**Table of Poisson's ratio, lattice parameter a and elastic constant C11 for crystals with the half-Heusler structure**

Below are the Poisson's ratio, lattice parameter a and elastic constant C11 of 6 crystals with the half-Heusler structure. None of these numbers are measured. They come from PBE calculations done in the unnamed plane-wave code.

```
crystal  Poisson's ratio   a (Å)  C11 (GPa)
CaMgGe            0.2193  6.7929       92.3
LuPtBi            0.3090  6.6800      143.5
TiPtSi            0.3182  5.8994      225.7
ZrPtSi            0.3223  6.1314      220.2
HfPtSi            0.3232  6.1070      223.7
VRuSb             0.3671  6.0415      232.9
```

Looking at the Poisson's ratio, the range runs from 0.2193 for CaMgGe up to 0.3671 for VRuSb. On the whole, the elastic constant C11 rises along with the Poisson's ratio: where the Poisson's ratio is higher, the elastic constant C11 is usually higher too. ZrPtSi and TiPtSi are a case where the trend breaks. Although ZrPtSi has the higher Poisson's ratio, at 0.3223 versus 0.3182, its elastic constant C11 is lower, at 220.2 GPa versus 225.7 GPa. Going down the group in the series TiPtSi 0.3182, ZrPtSi 0.3223, HfPtSi 0.3232, the Poisson's ratio rises at every step.